# Crystals that contain oxygen: band gaps

For 11 crystals that contain oxygen, the band gaps were calculated with r2SCAN in Quantum ESPRESSO 7.5 and are given in the table. All calculations use structures relaxed earlier with PBE. Mean atomic mass comes from the formula alone, not from the calculations. The list may include crystals that cannot be made. Such calculations do not decide this, and some entries exist only on paper.

\begin{tabular}{lrrr}
\hline
crystal & structure & mean atomic mass (u) & band gap (eV) \\
\hline
SiO2 & rutile & 20.0 & 5.71 \\
TiO2 & P6\_222 & 26.6 & 3.93 \\
Mg3Zn2O5 & R-3m & 28.4 & 3.37 \\
MnO & wurtzite & 35.5 & 0.00 \\
NbCuO3 & R-3 & 40.9 & 1.46 \\
KNbO3 & R3m & 36.0 & 2.85 \\
LiAgI2O6 & P3 & 46.5 & 2.41 \\
Li2TiWO6 & R3 & 34.2 & 3.10 \\
Ca2ZrTiO6 & P4/mmm & 31.5 & 2.13 \\
CrW3O12 & Pmm2 & 49.7 & 0.00 \\
YScO3 & cubic perovskite & 36.4 & 2.86 \\
\hline
\end{tabular}

Crystals with a larger band gap mostly have a lower mean atomic mass. Compare LiAgI2O6 with MnO: band gap 2.41 eV against 0.00 eV, mean atomic mass 46.5 u against 35.5 u. The band gap of LiAgI2O6 is larger, yet its mean atomic mass is higher.